A computational survey of outward shift of the neighbours, maximum shift of a host atom and defect formation energy in point defects in crystals that contain tellurium

The outward shift of the neighbours, maximum shift of a host atom and defect formation energy of 8 point defects in crystals that contain tellurium were determined by PET-MAD-S 1.6 calculations in UPET and are presented below.

<table>
<tr><th>crystal</th><th>crystal structure</th><th>defect</th><th>mean outward shift of neighbours (Å)</th><th>max. shift of a host atom (Å)</th><th>defect formation energy (eV)</th></tr>
<tr><td>Hf2Te3S3</td><td>–</td><td>Te vacancy (next to 1 S), sheet, cell of 31 atoms</td><td>-0.8</td><td>0.785</td><td>-0.169</td></tr>
<tr><td>Cd2TeS</td><td>R3m</td><td>S vacancy (site 1 of 2), cell of 31 atoms</td><td>-0.3</td><td>0.954</td><td>3.054</td></tr>
<tr><td>Pt2SnTe6</td><td>P-3m1</td><td>Pt-on-Te antisite (site 2 of 3), cell of 36 atoms</td><td>-0.2</td><td>0.332</td><td>1.026</td></tr>
<tr><td>RhTe</td><td>NiAs type</td><td>Rh vacancy, cell of 31 atoms</td><td>0.0</td><td>0.162</td><td>-0.252</td></tr>
<tr><td>RhTe2</td><td>Pa-3</td><td>Rh vacancy, cell of 23 atoms</td><td>0.0</td><td>0.078</td><td>-0.534</td></tr>
<tr><td>CdSnTe2</td><td>R-3m</td><td>Cd vacancy, cell of 27 atoms</td><td>0.1</td><td>0.136</td><td>0.739</td></tr>
<tr><td>GaInTe2</td><td>R-3m</td><td>Te-on-In antisite, cell of 28 atoms</td><td>0.1</td><td>0.097</td><td>1.025</td></tr>
<tr><td>BiSbTe2Se</td><td>–</td><td>Te-on-Se antisite, sheet, cell of 35 atoms</td><td>0.1</td><td>0.109</td><td>0.409</td></tr>
</table>

Among the crystals considered, the S vacancy in Cd2TeS has the largest maximum shift of a host atom (0.954 Å), while the Rh vacancy in RhTe2 has the smallest (0.078 Å). The maximum shift of a host atom generally runs counter to the outward shift of the neighbours, being smaller in crystals whose outward shift of the neighbours is larger. One departure from the trend concerns the Cd vacancy in CdSnTe2 and the Rh vacancy in RhTe2: the outward shift of the neighbours of the Cd vacancy in CdSnTe2 is larger (0.1 Å versus 0.0 Å), yet its maximum shift of a host atom (0.136 Å) is larger than that of the Rh vacancy in RhTe2 (0.078 Å).